**Calculated formation energy, electronic permittivity and band gap of crystals that contain sulfur**

The table lists the formation energy, electronic permittivity and band gap of 10 crystals that contain sulfur. All values were calculated with PBE in VASP 6.6.1.

```
crystal            formation energy (eV/atom)  electronic relative permittivity  band gap (eV)
ZrAsPS6 (Pm)                            -0.56                              6.55          1.192
TaCu3Se2S2 (Cmm2)                       -0.58                              6.43          1.704
ZrP2S6 (P4_2/m)                         -0.68                              6.07          1.548
ZnCd2S3 (Cmc2_1)                        -0.69                              6.05          1.343
Zn3Se2S (Imm2)                          -0.73                              6.86          1.349
Na6SbPS8 (P-4)                          -0.82                              4.38          1.792
Li2PdS2 (Immm)                          -0.89                              7.58          0.595
Mg2SeS (R3m)                            -1.33                              4.35          2.636
Li4GeS2O2 (Cmcm)                        -1.45                              3.79          1.916
Y2TeS2 (I4_1md)                         -1.52                              4.69          1.864
```

The table shows an inverse link. A higher electronic permittivity mostly comes with a smaller band gap. TaCu3Se2S2 and ZnCd2S3 go against this tendency. The electronic permittivity of TaCu3Se2S2 is higher, 6.43 against 6.05. Yet its band gap is larger, 1.704 eV against 1.343 eV. The electronic permittivity ranges from 3.79 for Li4GeS2O2 to 7.58 for Li2PdS2. Na6SbPS8 and Mg2SeS are close in electronic permittivity (4.38, 4.35). They differ clearly in band gap (1.792 eV, 2.636 eV).